# Table of formation energy and density of states near the Fermi level for crystals that contain tin

Calculations with PBEsol in GPAW 26.7.0 were carried out for 6 crystals that contain tin, and the resulting formation energy and density of states near the Fermi level are collected below.

| crystal | structure | formation energy (eV/atom) | DOS within 0.2 eV of the Fermi level (states/eV per atom) |
|---|---|---|---|
| Ta2GeSn | P-6m2 | 1.2325 | 0.96 |
| In5Sn | R32 | 0.0109 | 0.46 |
| Zn3Au3GeSn | Pm | -0.0881 | 0.31 |
| ZrCuSn2 | P4/nmm | -0.4085 | 0.48 |
| HfSiSnC | Pmm2 | 0.3770 | 0.69 |
| BaNb2SnO6 | P4/mmm | -2.4666 | 0.30 |

The density of states near the Fermi level and the formation energy tend to rise together, with a higher density of states near the Fermi level usually accompanied by a higher formation energy. The tendency does not hold for ZrCuSn2 compared with In5Sn. With density of states near the Fermi level values of 0.48 states/eV per atom and 0.46 states/eV per atom, their formation energies are -0.4085 eV/atom and 0.0109 eV/atom, so the formation energy of ZrCuSn2 is lower. Values of the formation energy range from -2.4666 eV/atom for BaNb2SnO6 to 1.2325 eV/atom for Ta2GeSn.